### Calculated values of lattice parameter a and formation energy for crystals of space group Pm-3m that contain nitrogen

The table lists the lattice parameter a and formation energy of 6 crystals of space group Pm-3m that contain nitrogen, calculated with RPBE in SIESTA 5.4.2.

| crystal | a (Å) | formation energy (eV/atom) |
|---|---|---|
| La4As3N | 6.0882 | -1.29 |
| La3AlN | 5.1467 | -0.78 |
| Cr3GaN | 3.8535 | -0.20 |
| La3InN | 5.1971 | -0.89 |
| La3ScN | 5.2343 | -0.51 |
| La4AsN3 | 5.6394 | -1.14 |

The formation energy is highest for Cr3GaN (-0.20 eV/atom) and lowest for La4As3N (-1.29 eV/atom). The formation energy mostly decreases as the lattice parameter a increases. Compared with La3AlN, La3ScN has a larger lattice parameter a (5.2343 Å against 5.1467 Å) but a higher formation energy (-0.51 eV/atom against -0.78 eV/atom), contrary to the trend.